The table lists the distance to the site's neighbours, density of states near the Fermi level and change in volume per atom of 9 point defects in crystals that contain copper. We calculate all values with PBEsol in CP2K 2026.2.

```
crystal      crystal structure                                             defect  mean distance to neighbours (Å)  DOS within 0.4 eV of the Fermi level (states/eV per atom)  change in volume (%)
Cu3Au3Sn5Bi               P3m1                                           11.1% Ag                            2.871                                                      0.365                 0.021
CuPd2Sn                 P4/mmm                                           12.5% Pb                            2.846                                                      0.408                 0.713
AlCu                      C2/m                                             20% Hg                            2.776                                                      0.239                 4.649
ZnCuTeS                    R3m                                             25% Sb                            2.672                                                      0.408                 5.897
Hf2Al3Cu                  R-3m                         In-doped, cell of 24 atoms                            2.672                                                      0.659                 1.523
Zn4Ni3Cu                I4/mmm  8.33% Ag, +1.6% biaxial strain in the (001) plane                            2.644                                                      0.403                 1.892
Cu3Sn2Bi                 P-3m1                                           8.33% As                            2.637                                                      0.403                -0.820
Cu                         fcc                                            12.5% V                            2.565                                                      0.641                 4.233
Al2Cu                   I4/mcm                                             25% Ir                            2.554                                                      0.382                 2.094
```

We find no clear trend linking the distance to the site's neighbours to the density of states near the Fermi level across these crystals. The density of states near the Fermi level ranges from 0.239 states/eV per atom for AlCu with 20% Hg to 0.659 states/eV per atom for In-doped Hf2Al3Cu.